Table of density, mean nearest-neighbour distance and density of states near the Fermi level for crystals that contain hafnium

Calculations with MS2 in VASP gave the density, mean nearest-neighbour distance and density of states near the Fermi level of 8 crystals that contain hafnium. The table shows the results. The formula alone gives the mean atomic mass. No calculation is needed for it. Some of these crystals exist only on paper. Calculations of this kind do not show which of them can be made.

```
crystal          density (g/cm³)  mean nearest-neighbour distance (Å)  DOS within 0.2 eV of the Fermi level (states/eV per atom)  mean atomic mass (u)
ZrHf (WC type)             10.02                                3.132                                                        0.8                   135
MgHf (WC type)              7.95                                3.001                                                        0.6                   101
HfTi (Cmmm)                 9.79                                2.923                                                        1.8                   113
Hf3Pd5 (P4/mmm)            13.20                                2.758                                                        0.5                   133
Hf2CN (R-3m)               13.44                                2.273                                                        0.2                    96
HfNbCN (P4/mmm)            10.83                                2.241                                                        0.4                    74
HfTaCN (P4/mmm)            14.28                                2.231                                                        0.3                    96
HfVCN (P4/mmm)             10.08                                2.147                                                        0.6                    64
```

HfTi has the highest density of states near the Fermi level in the table, 1.8 states/eV per atom. Hf2CN has the lowest, 0.2 states/eV per atom. The density of states near the Fermi level and the density tend to move in opposite directions. A higher density of states near the Fermi level usually goes with a lower density. ZrHf and MgHf break the pattern. The density of states near the Fermi level is 0.8 states/eV per atom for ZrHf and 0.6 states/eV per atom for MgHf. The density is 10.02 g/cm³ for ZrHf and 7.95 g/cm³ for MgHf, so that of ZrHf is higher.